Computed minimum direct gaps of crystals of three elements

The table below lists the minimum direct gaps of 10 crystals of three elements, calculated with PBEsol+D3(BJ) in PySCF 2.15.1. For the structure relaxation, PBE+D3(BJ) was used, which is not the method behind the values shown here. The mean atomic mass follows from the formula of each crystal, so it is not a calculated result.

```
crystal   structure  mean atomic mass (u)  minimum direct gap (eV)
CaH2O2        P-3m1                 14.82                    4.114
LiGaCl4        C2/m                 36.41                    3.057
AlBN2         P-3m1                 16.45                    2.061
Al8Se5S3       P3m1                 44.18                    2.051
Sn2SeS3          Cm                 68.76                    1.062
Sn2SeS3        P3m1                 68.76                    1.004
SnSeS          C2/m                 76.58                    0.915
Ga8Se5S3       P3m1                 65.55                    0.674
In4SeS3        P3m1                 79.30                    0.500
In8Se5S3       P3m1                 88.10                    0.219
```

If you compare the minimum direct gap and the mean atomic mass column, you will see that a larger minimum direct gap mostly goes with a lower mean atomic mass. One exception is Sn2SeS3 (Cm), whose minimum direct gap of 1.062 eV is larger than the 0.674 eV of Ga8Se5S3, whilst its mean atomic mass, 68.76 u, is higher than 65.55 u.